Calculated formation energy, density, lattice parameter c and volume per atom of crystals of space group I-42d that contain sulfur

The following values of formation energy, density, lattice parameter c and volume per atom were calculated for 9 crystals of space group I-42d that contain sulfur with BEEF-vdW, using VASP.

| crystal | formation energy (eV/atom) | density (g/cm³) | c (Å) | volume per atom (Å³) |
|---|---|---|---|---|
| TlAgS2 | -0.167 | 5.7 | 11.9508 | 27.305 |
| InAgS2 | -0.484 | 4.6 | 11.4877 | 25.906 |
| CuBiS2 | -0.246 | 5.5 | 11.6569 | 25.403 |
| AgGaS2 | -0.570 | 4.4 | 10.5408 | 22.626 |
| GaAuS2 | -0.394 | 6.2 | 10.7305 | 22.313 |
| CuInS2 | -0.538 | 4.5 | 11.3133 | 22.307 |
| ScCuS2 | -1.235 | 3.3 | 11.4588 | 21.653 |
| LiGaS2 | -1.122 | 2.9 | 10.4672 | 20.407 |
| GaCuS2 | -0.636 | 4.2 | 10.6710 | 19.538 |

The formation energy and the volume per atom generally rise together across the table. GaCuS2 and ScCuS2 run against this tendency: GaCuS2 has the higher formation energy (-0.636 eV/atom against -1.235 eV/atom), yet its volume per atom is smaller (19.538 Å³ against 21.653 Å³).